# Calculated energy above the bulk and band gap of sheets that contain sulfur

Using GPAW at the r2SCAN+D3(BJ) level, I obtained the energy above the bulk and band gap for 12 sheets that contain sulfur, as tabulated below.

```
crystal             form  energy above the bulk (J/m²)  band gap (eV)
Nb2PdSe3S3      2 layers                           0.5           0.00
TaWMo2S8    single layer                           0.5           0.00
VS2             2 layers                           0.5           0.00
Cu2TeS          3 layers                           0.7           0.00
NbMoS4          2 layers                           0.5           0.00
InSbTe2S    single layer                           0.3           0.37
SnSeS           4 layers                           0.3           0.54
Mo2SeS3         3 layers                           0.5           1.06
WS2             3 layers                           0.5           1.31
NbSeSBr2        2 layers                           0.3           1.35
In6Te2Se3S      2 layers                           0.2           1.40
PtSn2Se5S       2 layers                           0.3           1.54
```

Crystals with a higher energy above the bulk tend to have a smaller band gap. An exception: WS2 has a higher energy above the bulk than InSbTe2S (0.5 J/m² against 0.3 J/m²), yet its band gap of 1.31 eV is larger than the 0.37 eV of InSbTe2S. I find a mean band gap of 0.98 eV for the 6 crystals that contain selenium, and of 0.28 eV for all others.